**Calculated elastic constant C13, Poisson's ratio and volume per atom of crystals that contain oxygen**

Using MACE 0.3.16, we computed the elastic constant C13, Poisson's ratio and volume per atom of 16 crystals that contain oxygen at the MACE-MPA-0 level. The results are listed in the table.

```
crystal	C13 (GPa)	Poisson's ratio	volume per atom (Å³)
YTi2TaO8 (I-4m2)	126.4	0.41	12.7
Gd2O3 (P-3m1)	95.2	0.39	14.4
HfNbO4 (I-4m2)	94.8	0.36	13.8
Sc2TiAlO6 (R32)	89.9	0.36	11.7
YScTi2O6 (P-3m1)	125.2	0.36	12.3
Ti3Cd2O8 (R-3m)	87.0	0.34	13.3
CaIrSO2 (P4/mmm)	82.5	0.33	15.3
Ba3ZnP2O (P4/mmm)	11.6	0.32	31.1
Na3PH6O7 (R3)	26.6	0.31	9.6
Li8RhO6 (P6_3cm)	53.0	0.31	9.8
Na3NbH6O7 (R3)	24.7	0.29	10.5
CaHf2PbO6 (P4/mmm)	87.7	0.29	14.1
CaTiSeO2 (P4/mmm)	23.8	0.26	16.0
SrCaSn2O6 (P4/mmm)	77.5	0.26	13.7
Sr2ZrHfO6 (P4/mmm)	77.4	0.26	14.5
ScGaBi2O6 (R-3)	31.6	0.25	13.4
```

The elastic constant C13 ranges from 11.6 GPa for Ba3ZnP2O to 126.4 GPa for YTi2TaO8. A higher elastic constant C13 is, for most of the crystals, accompanied by a higher Poisson's ratio. This trend is not without exceptions. SrCaSn2O6 has a higher elastic constant C13 than Ba3ZnP2O (77.5 GPa against 11.6 GPa), yet its Poisson's ratio is lower (0.26 against 0.32).